### Computed estimated Vickers hardness, minimum optical phonon frequency and elastic constant C12 of selected crystals that contain gallium

The table below lists the estimated Vickers hardness, minimum optical phonon frequency and elastic constant C12 of 15 crystals that contain gallium, calculated with PET-OMAD-S in UPET 0.3.1.

```
crystal       structure  estimated Vickers hardness (GPa)  min. optical phonon at Γ (cm⁻¹)  C12 (GPa)
Ga3Sb2As          I-4m2                              4.54                            53.10         21
Ga3InSb4          P-4m2                              3.55                            39.15         19
GaB2SbAs2          P3m1                              8.52                            64.49         52
Al2GaIn3As6        P3m1                              4.35                            29.88         40
Ga5AsP2N2           R3m                              7.33                            47.90         63
Al2Ga4P3N3         P3m1                              8.36                            50.41         72
GaB2P3            I-4m2                             11.87                           130.73         50
AlGaIn4Sb6         P3m1                              3.23                            23.26         32
GaInP2              R3m                              5.12                            56.73         46
Ga7As3N4            R3m                              6.37                            39.29         81
GaIn4As5          I-4m2                              3.85                            42.15         24
GaAl3As4          P-4m2                              5.52                            69.03         26
Ga3InP4           I-42m                              5.85                            77.46         58
Al3Ga2In2Sb7      I-4m2                              3.69                            32.20         19
Ga2InAs3          I-4m2                              4.58                            52.18         25
```

The estimated Vickers hardness ranges from 3.23 GPa for AlGaIn4Sb6 to 11.87 GPa for GaB2P3. The elastic constant C12 and the estimated Vickers hardness broadly move together. A crystal with a higher elastic constant C12 will usually have a higher estimated Vickers hardness, though not always.

The trend does not hold everywhere. Compare AlGaIn4Sb6 and Ga3Sb2As, with an elastic constant C12 of 32 GPa and 21 GPa respectively. Although AlGaIn4Sb6 has the higher elastic constant C12, its estimated Vickers hardness of 3.23 GPa is lower than the 4.54 GPa found for Ga3Sb2As. Averaged over the 8 crystals that contain indium, the estimated Vickers hardness is 4.28 GPa. The remaining crystals average 7.50 GPa.